## Results for crystals with the Heusler structure: lattice parameter a, minimum optical phonon frequency and density

Calculated quantities: lattice parameter a, minimum optical phonon frequency and density. Set: 10 crystals with the Heusler structure. Method: PBEsol. Program: unnamed code.

| crystal | a (Å) | min. optical phonon at Γ (cm⁻¹) | density (g/cm³) |
|---|---|---|---|
| Ti2NbPt | 6.283 | 167.8 | 10.27 |
| Ta2CdMo | 6.521 | 114.0 | 13.66 |
| FeRu2Si | 5.836 | 225.6 | 9.56 |
| LiCo2Sn | 5.853 | 200.0 | 8.07 |
| LaInCu2 | 6.775 | 85.0 | 8.13 |
| ScZn2Au | 6.316 | 115.8 | 9.83 |
| V2FeMo | 5.866 | 228.2 | 8.35 |
| TaNbAl2 | 6.397 | 108.0 | 8.32 |
| MnRh2Sn | 6.205 | 160.5 | 10.55 |
| LiTa2Mo | 6.335 | 106.0 | 12.14 |

Of all entries, V2FeMo has the highest minimum optical phonon frequency, 228.2 cm⁻¹, and LaInCu2 the lowest, 85.0 cm⁻¹. In general, where the minimum optical phonon frequency is higher, the lattice parameter a is smaller. Compare Ta2CdMo (minimum optical phonon frequency 114.0 cm⁻¹, lattice parameter a 6.521 Å) with LiTa2Mo (minimum optical phonon frequency 106.0 cm⁻¹, lattice parameter a 6.335 Å). Here the crystal with the higher minimum optical phonon frequency has the larger lattice parameter a. The 3 crystals that contain tantalum have a mean minimum optical phonon frequency of 109.3 cm⁻¹. The others have a mean of 169.0 cm⁻¹.